Overview of the calculated maximum gap near the Fermi level, change in volume per atom and distance to the site's neighbours of point defects in crystals that contain aluminium

For 16 point defects in crystals that contain aluminium, the maximum gap near the Fermi level, change in volume per atom and distance to the site's neighbours were calculated with HSE06. The calculations were performed with the unnamed code, and the results are collected in the table.

| crystal | crystal structure | defect | max. gap near the Fermi level (eV) | change in volume (%) | mean distance to neighbours (Å) |
|---|---|---|---|---|---|
| AlP | zinc blende | 3.7% Br | 2.170 | 0.559 | 2.7114 |
| AlAg2BS4 | I-4 | Ga-doped, cell of 40 atoms | 3.106 | 2.833 | 2.2631 |
| Al4CdP4Se | R3m | S-doped, cell of 40 atoms | 2.352 | -0.624 | 2.4823 |
| ZnAlPS | R3m | B-doped, cell of 64 atoms | 2.771 | -1.324 | 2.0266 |
| AlGa7N8 | P3m1 | 3.57% Mg | 3.191 | 0.389 | 2.0275 |
| Al6Ge5 | R-3c | As-doped, cell of 66 atoms | 0.780 | -0.006 | 2.6527 |
| ScZn3AlO6 | R3m | Ga-doped, cell of 44 atoms | 3.364 | 0.623 | 1.8842 |
| AlCuO2 | P6_3/mmc | Co-doped, cell of 32 atoms | 2.753 | -0.228 | 1.9157 |
| AlCdBiTe | R3m | Br-doped, cell of 28 atoms | 0.408 | 1.543 | 2.9580 |
| Sr2NbAlO6 | Fm-3m | S-doped, cell of 40 atoms | 3.998 | 4.267 | 2.2662 |
| ZnAl2O4 | spinel | S-doped, cell of 28 atoms | 4.522 | 4.666 | 2.2214 |
| LaAlO3 | R-3c | Co-doped, cell of 40 atoms | 2.955 | 1.199 | 1.9647 |
| AlAgS2 | P3m1 | 12.5% Se | 2.563 | 2.099 | 2.4880 |
| AlGaCu2S4 | I-42m | 25% Zn | 1.565 | 3.929 | 2.3532 |
| Zn3Al2Se6 | R3 | 8.33% In | 1.865 | 2.099 | 2.7563 |
| Al4Bi2O9 | Pbam | S-doped, cell of 30 atoms | 3.566 | 4.212 | 2.3056 |

In general, a larger distance to the site's neighbours is accompanied by a smaller maximum gap near the Fermi level. An exception to this trend is S-doped Sr2NbAlO6: its distance to the site's neighbours is larger than that of Co-doped AlCuO2 (2.2662 Å vs 1.9157 Å), yet its maximum gap near the Fermi level is larger (3.998 eV vs 2.753 eV).